### Calculated volume per atom, minimum direct gap and density of crystals that contain silicon

For 17 crystals that contain silicon we have calculated the volume per atom, minimum direct gap and density with LDA, using VASP, and the results are collected in the following table. One column stands apart: the mean atomic mass is fixed by the formula and is not a result of the calculations.

```
crystal	volume per atom (Å³)	mean atomic mass (u)	minimum direct gap (eV)	density (g/cm³)
SiO2 (fluorite)	7.69	20.0	1.8	4.323
Si3Ge3N8 (Imm2)	8.95	29.6	2.1	5.490
MgSiN2 (Pna2_1)	10.44	20.1	4.7	3.197
MgSiO3 (Pbcn)	10.48	20.1	4.8	3.181
TiSi4C5 (R3m)	10.67	22.0	1.5	3.426
SiTeO4 (Cmmm)	10.75	36.6	0.8	5.653
Si2GeN4 (Pm)	10.90	26.4	3.9	4.023
Si3GeO8 (P3)	16.00	23.7	4.6	2.464
SiO2 (Ima2)	17.91	20.0	5.9	1.856
Zn4Si3GeP8 (P-4)	18.60	41.6	1.2	3.717
Si11Ge (Pmm2)	19.99	31.8	0.5	2.641
Si7Ge (I-42m)	20.07	33.7	0.5	2.784
SiGeS4 (I4_1/a)	20.41	38.2	1.3	3.104
SiGe (Pm)	21.10	50.4	0.4	3.963
SiGe (Ama2)	21.11	50.4	0.3	3.962
SiPbS4 (P-4m2)	22.39	60.6	0.5	4.493
SnSiO4 (Ima2)	23.26	35.1	2.5	2.508
```

The minimum direct gap spans a range from 0.3 eV for SiGe (Ama2) up to 5.9 eV for SiO2 (Ima2). The mean atomic mass tends to run against the minimum direct gap. Crystals whose minimum direct gap is larger mostly show a lower mean atomic mass, though not in every case. One departure from the rule is found in Si3GeO8, whose minimum direct gap of 4.6 eV is larger than the 1.8 eV of SiO2 (fluorite), while its mean atomic mass of 23.7 u is higher than the 20.0 u of SiO2 (fluorite). Averaged over the 6 crystals that contain oxygen, the minimum direct gap comes to 3.4 eV, compared with 1.5 eV for the rest.